The table below lists the transverse speed of sound, lattice parameter a and elastic constant C12 of 6 crystals of space group P6_3mc that contain carbon, all calculated with SevenNet-0 in SevenNet 0.13.0.

| crystal | transverse speed of sound (km/s) | a (Å) | C12 (GPa) |
|---|---|---|---|
| CuSeCN | 1.5 | 4.0035 | 21.6 |
| ScNbInC | 2.5 | 3.2613 | 94.6 |
| ZrSi2C3 | 4.0 | 3.2383 | 124.9 |
| NbSiC2 | 3.7 | 3.2174 | 135.9 |
| TaSiC2 | 3.0 | 3.2233 | 137.5 |
| WSiC2 | 2.5 | 3.1071 | 174.8 |

As a rule, though not without exceptions, a higher elastic constant C12 goes together with a smaller lattice parameter a in this table. TaSiC2 and NbSiC2 go against this tendency. TaSiC2 has the higher elastic constant C12 (137.5 GPa against 135.9 GPa), yet its lattice parameter a is larger: 3.2233 Å against 3.2174 Å. Of all the crystals in the table, CuSeCN has the largest lattice parameter a, 4.0035 Å, and WSiC2 the smallest, 3.1071 Å.